Table of surface energy and mean nearest-neighbour distance for films that contain scandium

The table lists the surface energy and mean nearest-neighbour distance of 11 films that contain scandium, calculated with PET-OMat-S in UPET.

| crystal | crystal structure | film | surface energy (J/m²) | mean nearest-neighbour distance (Å) |
|---|---|---|---|---|
| Sc2AlN3(10-10) | P-3m1 | 5.4 Å | 2.353 | 1.943 |
| Sc4AlN5(100) | C2/m | 13.6 Å | 3.038 | 2.103 |
| Sc3In2N5(100) | C2/m | 4.7 Å | 2.098 | 2.138 |
| YSc2InN4(100) | I-4m2 | 4.6 Å | 0.834 | 2.191 |
| YSc2N3(001) | Immm | 14.7 Å | 2.779 | 2.212 |
| ScMn2(10-10) | P6_3/mmc | 8.4 Å | 1.761 | 2.478 |
| ScTaFe2(110) | Heusler | 8.6 Å | 2.057 | 2.544 |
| Sc2Ni2Sn(100) | P4/mbm | 10.7 Å | 1.321 | 2.594 |
| ScInS2(11-20) | P6_3/mmc | 9.2 Å | 0.514 | 2.623 |
| Sc2AlAs3(001) | Immm | 5.7 Å | 1.194 | 2.646 |
| ScAu3(0001) | P6_3/mmc | 7.2 Å | 0.983 | 2.895 |

The highest surface energy in the table is found for Sc4AlN5(100), with 3.038 J/m². The lowest surface energy is that of ScInS2(11-20), with 0.514 J/m². In general, the mean nearest-neighbour distance is smaller where the surface energy is higher. ScTaFe2(110) and YSc2InN4(100) do not follow this trend. ScTaFe2(110) has the higher surface energy (2.057 J/m² against 0.834 J/m²), but its mean nearest-neighbour distance is larger (2.544 Å against 2.191 Å). A mean surface energy of 2.220 J/m² is found for the 5 crystals that contain nitrogen, and one of 1.305 J/m² for the rest.